r2SCAN+rVV10 calculations in VASP gave the Fermi velocities listed here for 9 crystals that contain tellurium. The crystal structures were relaxed beforehand with PBE. No calculation is needed for the mean atomic mass: the formula gives it.

```
crystal            mean atomic mass (u)  mean Fermi velocity (×10⁵ m/s)
Eu2TeSe (R-3m)                      128                           1.505
VTe2 (CdI2 type)                    102                           2.163
CuSbTe2 (R3m)                       110                           3.742
CrAuTe2 (P-3m1)                     126                           5.385
IrTe2 (CdI2 type)                   149                           5.572
RhTe2 (CdI2 type)                   119                           6.170
In2TeS (R-3m)                        97                           6.793
CrTe (rock salt)                     90                           7.781
Ga2TeS (R-3m)                        75                           8.222
```

Where the Fermi velocity is higher, the mean atomic mass tends to be lower. The trend fails for IrTe2 against VTe2. With the higher Fermi velocity (5.572 ×10⁵ m/s against 2.163 ×10⁵ m/s), IrTe2 has the higher mean atomic mass (149 u against 102 u).